Defect formation energy and maximum gap near the Fermi level in a set of point defects in crystals that contain nitrogen

The following table holds calculated values. It gives the defect formation energy and maximum gap near the Fermi level for 15 point defects in crystals that contain nitrogen. The calculations used PBEsol in VASP 6.6.1.

```json
[
  {"crystal": "Cs2LiIrC6N6", "crystal structure": "Fm-3m", "defect": "Cs vacancy, cell of 31 atoms", "defect formation energy (eV)": 5.26, "max. gap near the Fermi level (eV)": 5.50},
  {"crystal": "ScAl2GaN4", "crystal structure": "Cm", "defect": "Ga-on-Sc antisite, cell of 32 atoms", "defect formation energy (eV)": 1.86, "max. gap near the Fermi level (eV)": 2.96},
  {"crystal": "AlN", "crystal structure": "–", "defect": "N vacancy, sheet, cell of 31 atoms", "defect formation energy (eV)": 5.03, "max. gap near the Fermi level (eV)": 2.71},
  {"crystal": "GaAl3N4", "crystal structure": "Pm", "defect": "N vacancy (site 1 of 4), cell of 31 atoms", "defect formation energy (eV)": 5.49, "max. gap near the Fermi level (eV)": 2.55},
  {"crystal": "Si3Ge3N8", "crystal structure": "Pm", "defect": "Si vacancy (site 2 of 3), cell of 27 atoms", "defect formation energy (eV)": 11.53, "max. gap near the Fermi level (eV)": 2.29},
  {"crystal": "Ga3AlN4", "crystal structure": "P-43m", "defect": "H interstitial, cell of 33 atoms", "defect formation energy (eV)": 2.91, "max. gap near the Fermi level (eV)": 2.27},
  {"crystal": "GaN", "crystal structure": "wurtzite", "defect": "F interstitial, +1% biaxial strain in the (0001) plane, cell of 37 atoms", "defect formation energy (eV)": 1.06, "max. gap near the Fermi level (eV)": 1.89},
  {"crystal": "YSc2In2N5", "crystal structure": "C2/m", "defect": "In-on-Sc antisite, cell of 30 atoms", "defect formation energy (eV)": 4.40, "max. gap near the Fermi level (eV)": 1.74},
  {"crystal": "AlGa6InN8", "crystal structure": "P-42m", "defect": "N vacancy (next to 1 Al and 3 Ga), cell of 31 atoms", "defect formation energy (eV)": 4.10, "max. gap near the Fermi level (eV)": 1.70},
  {"crystal": "Ge3N4", "crystal structure": "P6_3/m", "defect": "Cu interstitial, cell of 29 atoms", "defect formation energy (eV)": 3.15, "max. gap near the Fermi level (eV)": 1.49},
  {"crystal": "BN", "crystal structure": "wurtzite", "defect": "B interstitial, cell of 37 atoms", "defect formation energy (eV)": 14.79, "max. gap near the Fermi level (eV)": 1.47},
  {"crystal": "ScAl3In2N6", "crystal structure": "P31m", "defect": "In vacancy, cell of 35 atoms", "defect formation energy (eV)": 6.22, "max. gap near the Fermi level (eV)": 1.44},
  {"crystal": "Sc3In2N5", "crystal structure": "C2/m", "defect": "Li interstitial, cell of 31 atoms", "defect formation energy (eV)": 2.32, "max. gap near the Fermi level (eV)": 1.15},
  {"crystal": "InAlN2", "crystal structure": "P3m1", "defect": "In vacancy, cell of 35 atoms", "defect formation energy (eV)": 6.10, "max. gap near the Fermi level (eV)": 0.57},
  {"crystal": "Sc3InN4", "crystal structure": "R-3m", "defect": "Li interstitial, cell of 33 atoms", "defect formation energy (eV)": 2.37, "max. gap near the Fermi level (eV)": 0.47}
]
```

No crystal in the table has a maximum gap near the Fermi level above that of the Cs vacancy in Cs2LiIrC6N6, which is 5.50 eV. None has a maximum gap near the Fermi level below that of the Li interstitial in Sc3InN4, which is 0.47 eV. In this table, the defect formation energy and the maximum gap near the Fermi level show no clear relation. The defects are neutral. Their energies are for atoms exchanged with the pure elements.